The table lists the density, volume per atom and maximum zone-centre phonon frequency without LO shift of 12 crystals that contain tungsten, all calculated with MACE-MPA-0 in MACE 0.3.16.

| crystal | density (g/cm³) | volume per atom (Å³) | max. phonon at Γ, no LO shift (cm⁻¹) |
|---|---|---|---|
| Ti3W2Si3 (P6_3/mcm) | 8.088 | 15.283 | 419.8 |
| Hf2Ti2WN5 (Imm2) | 10.996 | 10.670 | 527.9 |
| Nb2RuWC4 (Pmm2) | 10.027 | 10.738 | 540.0 |
| Ti2NiCu3W2 (I4mm) | 10.599 | 13.958 | 245.2 |
| TaW3 (Cu3Au type) | 17.601 | 17.276 | 151.2 |
| WMoSb2 (P-3m1) | 10.039 | 21.640 | 99.3 |
| Ta2RuW (P4/mmm) | 16.227 | 16.548 | 195.1 |
| Ta3Ru2W (P4/mmm) | 15.667 | 16.408 | 179.2 |
| Ir3WO8 (Cmmm) | 10.787 | 11.398 | 644.5 |
| Zr2W3N5 (R-3m) | 11.950 | 11.172 | 519.1 |
| HfWMoC2 (R3m) | 12.776 | 12.537 | 592.9 |
| Pt2W (I4/mmm) | 19.924 | 15.946 | 154.3 |

Crystals with a higher maximum zone-centre phonon frequency without LO shift mostly had a smaller volume per atom. Ir3WO8 and Hf2Ti2WN5 went against this. With a maximum zone-centre phonon frequency without LO shift of 644.5 cm⁻¹, Ir3WO8 exceeded Hf2Ti2WN5, at 527.9 cm⁻¹, yet the volume per atom of Ir3WO8 was 11.398 Å³ and thus larger than the 10.670 Å³ of Hf2Ti2WN5.